**The density, band gap and volume per atom of crystals that contain fluorine**

Here are 9 crystals that contain fluorine, each with its density, band gap and volume per atom. None of these numbers is measured. They come from PBEsol calculations that I ran in GPAW.

| crystal | structure | density (g/cm³) | band gap (eV) | volume per atom (Å³) |
|---|---|---|---|---|
| CsBrF | I4/mmm | 4.3 | 2.6 | 30.0 |
| Rb3CrF6 | I4/mmm | 3.7 | 1.9 | 19.1 |
| KHClF | Ima2 | 2.1 | 5.2 | 19.1 |
| Na2CuBiF6 | P4/mmm | 4.1 | 0.0 | 17.5 |
| PdPtF6 | R-3 | 6.5 | 0.0 | 13.2 |
| TlCuF4 | R-3m | 7.4 | 0.0 | 12.9 |
| NaMgF3 | cubic perovskite | 2.9 | 6.0 | 11.9 |
| Ni2NF | P-4m2 | 6.2 | 0.0 | 10.0 |
| Be3NF3 | Pm-3m | 3.3 | 6.5 | 6.9 |

The band gap and the density largely move against each other: the larger the one, the lower the other, as a rule. Be3NF3 and KHClF break the pattern. With 6.5 eV, Be3NF3 has the larger band gap (against 5.2 eV for KHClF), while its density of 3.3 g/cm³ is higher than the 2.1 g/cm³ of KHClF.